# Computed mean nearest-neighbour distance and minimum direct gap for a set of crystals of space group P3m1

The table below lists the mean nearest-neighbour distance and minimum direct gap of 15 crystals of space group P3m1, as calculated with rev-vdW-DF2 in VASP.

```
crystal     mean nearest-neighbour distance (Å)  minimum direct gap (eV)
ScAl3B2N6                                1.7481                      2.7
GaInN2                                   2.0063                      0.2
CdSn3O4                                  2.1954                      0.8
ZrPtSe2S2                                2.5299                      1.0
WMo2Se6                                  2.5419                      1.3
W2Mo2TeSe7                               2.5609                      0.9
W2TeSe3                                  2.5814                      1.1
ScInSe3                                  2.6157                      0.8
Hf5Se7S3                                 2.6215                      1.1
TiAsI                                    2.6337                      0.7
Sn3Se5S                                  2.7161                      0.7
Zn2SnTe3                                 2.7218                      1.0
BiSbS3                                   2.7498                      0.6
SnIBr                                    3.0799                      1.8
SrIBr                                    3.1360                      3.9
```

The smallest mean nearest-neighbour distance was calculated for ScAl3B2N6, 1.7481 Å, whereas SrIBr reaches the largest mean nearest-neighbour distance in the set, 3.1360 Å. No tendency linking the mean nearest-neighbour distance to the minimum direct gap could be identified from these data.